The density of states near the Fermi level and lattice parameter a of crystals of space group P-6m2 that contain sulfur

This table gives the density of states near the Fermi level and lattice parameter a for 7 crystals of space group P-6m2 that contain sulfur. The values come from calculations with PBE+D3(BJ), done in GPAW. The mean atomic mass in the table was not calculated. It is taken from the formula.

```
crystal    DOS within 0.2 eV of the Fermi level (states/eV per atom)   a (Å)  mean atomic mass (u)
TaReTe2S2                                                        0.6  3.3311                114.41
TaSnTe2S2                                                        0.6  3.3120                103.16
TaSnS4                                                           0.5  3.4306                 71.32
BiSbS4                                                           0.6  3.7470                 76.50
TaBiS4                                                           0.7  3.4606                 86.36
HfWSe2S2                                                         0.2  3.3715                 97.40
TaTeS                                                            1.1  3.3745                113.54
```

The table shows an inverse link. A higher mean atomic mass mostly comes with a smaller lattice parameter a. The tendency fails for TaReTe2S2 and TaSnTe2S2. Of the two, TaReTe2S2 has the higher mean atomic mass, with 114.41 u against 103.16 u. But the lattice parameter a of TaReTe2S2 is larger: 3.3311 Å against 3.3120 Å. Of all crystals in the table, BiSbS4 has the largest lattice parameter a, at 3.7470 Å. The smallest lattice parameter a belongs to TaSnTe2S2, at 3.3120 Å. The lattice parameter a averages 3.3392 Å over the 3 crystals that contain tellurium. Over the rest it averages 3.5024 Å.